Computed maximum atomic spin moment, density and volume per atom in crystals of space group R3m

For 10 crystals of space group R3m, the maximum atomic spin moment, density and volume per atom were calculated with r2SCAN, using VASP 6.6.1. The values are collected below. Unlike the other columns, the mean atomic mass comes from the formula, not from the calculations.

\begin{tabular}{lrrrr}
\hline
crystal & max. spin moment of an atom (μB) & density (g/cm³) & volume per atom (Å³) & mean atomic mass (u) \\
\hline
MnAlSbS & 4.449 & 3.8 & 25.8 & 58.9 \\
Fe3PO7 & 4.166 & 4.0 & 11.7 & 28.2 \\
MgFe4NiO8 & 4.152 & 4.8 & 10.7 & 31.0 \\
CrCdTe2 & 3.910 & 5.3 & 32.8 & 104.9 \\
FeSbO3 & 3.974 & 5.7 & 13.0 & 45.1 \\
MnPbTeS & 4.432 & 6.9 & 25.5 & 105.4 \\
Fe2Co2Ni & 2.824 & 8.6 & 11.2 & 57.6 \\
Fe2Co2Pd & 3.047 & 9.0 & 12.4 & 67.2 \\
Co3NiRu & 1.939 & 9.7 & 11.5 & 67.3 \\
Fe2Co2Pt & 3.026 & 11.3 & 12.5 & 84.9 \\
\hline
\end{tabular}

Sorting by density roughly sorts by maximum atomic spin moment as well, but in the opposite direction. This does not hold for MnPbTeS against MgFe4NiO8. With 6.9 g/cm³ its density is higher than the 4.8 g/cm³ of MgFe4NiO8, but its maximum atomic spin moment is larger: 4.432 μB compared with 4.152 μB. Of the crystals in the table, MnAlSbS has the largest maximum atomic spin moment, 4.449 μB, and Co3NiRu the smallest, 1.939 μB.